For each of 12 crystals of three elements, the file records the Debye temperature, bulk modulus and band gap as calculated with PBEsol using Quantum ESPRESSO.

| crystal | structure | elastic Debye temperature (K) | bulk modulus (GPa) | band gap (eV) |
|---|---|---|---|---|
| CsCaH3 | cubic perovskite | 318 | 25.26 | 2.882 |
| CsSnCl3 | cubic perovskite | 178 | 26.15 | 0.579 |
| Ca3Tl2Cd | P-3m1 | 201 | 37.40 | 0.000 |
| Mg3Te2S | P3m1 | 212 | 40.84 | 1.609 |
| LiYSe2 | R-3m | 287 | 45.58 | 1.335 |
| Ba3MgS4 | Pm-3m | 280 | 49.47 | 0.736 |
| MgSiAs2 | I-42d | 319 | 62.47 | 1.061 |
| SrFeO2 | P4/mmm | 523 | 113.95 | 0.000 |
| ScZrRu2 | P4/mmm | 404 | 181.96 | 0.000 |
| HfPdSi | Pnma | 401 | 184.13 | 0.000 |
| Mn3InC | Pm-3m | 547 | 201.32 | 0.000 |
| TiNbRu2 | Heusler | 378 | 245.47 | 0.000 |

As a rule, though not without exception, a higher bulk modulus is accompanied by a higher Debye temperature in this set. The trend does not hold for Mg3Te2S and CsCaH3. Although Mg3Te2S has the higher bulk modulus of the two (40.84 GPa versus 25.26 GPa), its Debye temperature of 212 K is lower than that of CsCaH3 (318 K). A further case is TiNbRu2, whose bulk modulus (245.47 GPa) is higher than that of SrFeO2 (113.95 GPa) but whose Debye temperature (378 K) is lower than that of SrFeO2 (523 K).